The table below lists the density and band gap of 13 crystals of three elements, all calculated with TPSS in VASP.

\begin{tabular}{lrr}
\hline
crystal & density (g/cm³) & band gap (eV) \\
\hline
TiTaC2 (P4/mmm) & 9.803 & 0.00 \\
Hg2SeS (R-3m) & 9.353 & 0.00 \\
HfIn3N4 (Pm-3m) & 9.300 & 0.00 \\
VFeSb (half-Heusler) & 8.004 & 0.45 \\
MnAlCo2 (Heusler) & 7.373 & 0.00 \\
CaRu2As2 (I4/mmm) & 7.165 & 0.00 \\
RbHgBr3 (cubic perovskite) & 4.862 & 0.00 \\
GeSnS2 (Cm) & 4.680 & 0.21 \\
CsSrF3 (R-3c) & 4.168 & 6.79 \\
Ti3AlGe (Pm-3m) & 4.050 & 0.00 \\
Sc3AlO6 (R3) & 3.909 & 4.48 \\
KYS2 (R-3m) & 3.049 & 2.48 \\
Mg2PBr (P-6m2) & 2.663 & 1.00 \\
\hline
\end{tabular}

At the top end for density is TiTaC2 with 9.803 g/cm³. At the bottom is Mg2PBr with 2.663 g/cm³. Broadly, the crystals with a higher density are the ones with a smaller band gap, though there are exceptions. It doesn't hold for VFeSb and Ti3AlGe. With 8.004 g/cm³ against 4.050 g/cm³, VFeSb has the higher density of the two, yet its band gap (0.45 eV) is larger than that of Ti3AlGe (0.00 eV).